Calculated volume per atom, minimum direct gap and effective hole mass of crystals that contain lithium

The table lists the volume per atom, minimum direct gap and effective hole mass of 18 crystals that contain lithium. All values were calculated with PBEsol in VASP.

```
crystal	structure	volume per atom (Å³)	minimum direct gap (eV)	hole mass (mₑ)
Li5Cl2F3	R-3m	11.27	4.588	0.846
LiPN2	I-42d	9.30	4.498	1.208
Li2Ta4O11	R-3c	12.01	3.596	1.262
CsLiTa2O6	Pmm2	17.91	3.427	1.443
Li3PO4	I4/mmm	7.58	3.408	1.394
LiScZr2O6	I-42m	12.34	3.232	1.259
Li2O	Pn-3m	11.86	3.163	2.101
LiHf2BiO6	R3	12.76	3.123	2.241
Li8PtO6	R-3	8.40	2.184	2.457
Cs3RbLi2In2Br12	R3m	31.79	2.171	1.150
RbLiNb2O6	R32	12.31	1.749	1.894
Li7InO4	C2/m	12.56	1.210	3.457
Li4PbSe2I2	P4/mmm	26.96	0.791	0.824
KLiSnN2	P-4m2	17.00	0.726	1.844
Li2GeSe3	Imm2	23.17	0.664	0.899
Cs2LiInBr6	P4/mmm	32.84	0.611	1.299
SrLiIn3P4	P-43m	25.83	0.413	0.169
BaLiGaP2	I-4m2	20.63	0.402	0.256
```

- In this table, the minimum direct gap of Li5Cl2F3 is the largest, at 4.588 eV. That of BaLiGaP2 is the smallest, at 0.402 eV.
- Crystals with a larger minimum direct gap mostly have a smaller volume per atom.
- An exception is CsLiTa2O6. Its minimum direct gap of 3.427 eV is larger than the 2.184 eV of Li8PtO6. Its volume per atom of 17.91 Å³ is larger than the 8.40 Å³ of Li8PtO6.
- The 4 crystals that contain indium have a mean minimum direct gap of 1.101 eV. The others have a mean of 2.539 eV.